Calculated longitudinal speed of sound, transverse speed of sound and shear modulus of crystals that contain antimony

Here we look at 7 crystals that contain antimony. For each one, the longitudinal speed of sound, transverse speed of sound and shear modulus were calculated with PBE, using the unnamed code.

| crystal | structure | longitudinal speed of sound (km/s) | transverse speed of sound (km/s) | shear modulus (GPa) |
|---|---|---|---|---|
| Sr3LiSbO6 | R-3c | 5.411 | 3.0 | 46.5 |
| RuSb2 | Pnnm | 5.018 | 3.0 | 77.8 |
| Al2Ga2SbAs3 | Pm | 4.926 | 2.9 | 36.8 |
| AlGa2InSb4 | Cm | 3.897 | 2.2 | 25.4 |
| Y2BiSb | P4/mmm | 3.861 | 2.2 | 33.8 |
| Y4Bi3Sb | Pm-3m | 3.679 | 2.1 | 32.7 |
| InSb | Cmcm | 2.979 | 1.6 | 17.9 |

In most cases, a crystal whose transverse speed of sound is higher also has a higher longitudinal speed of sound. The highest longitudinal speed of sound in this table is that of Sr3LiSbO6, 5.411 km/s, while the lowest is that of InSb, 2.979 km/s.